### Calculated formation energy and Debye temperature for crystals of space group C2/m that contain nitrogen

We calculated formation energy and Debye temperature for 7 crystals of space group C2/m that contain nitrogen. The method was MACE-MPA-0, and the program was MACE.

| crystal | formation energy (eV/atom) | elastic Debye temperature (K) |
|---|---|---|
| Sc5Ga2N7 | −1.3733 | 722 |
| Zr5CN4 | −1.6138 | 660 |
| Zr4Cr3N7 | −1.1308 | 593 |
| Zr4VCr2N7 | −1.2094 | 589 |
| Hf5C2N3 | −1.5695 | 536 |
| HfNb5N6 | −1.1185 | 490 |
| Ta4VCr2N7 | −0.8520 | 356 |

Where the formation energy is higher, the Debye temperature is usually lower. One exception involves Zr4Cr3N7 and Hf5C2N3. Of the two, Zr4Cr3N7 has the higher formation energy, −1.1308 eV/atom to −1.5695 eV/atom. Its Debye temperature, at 593 K, is higher than the 536 K of Hf5C2N3.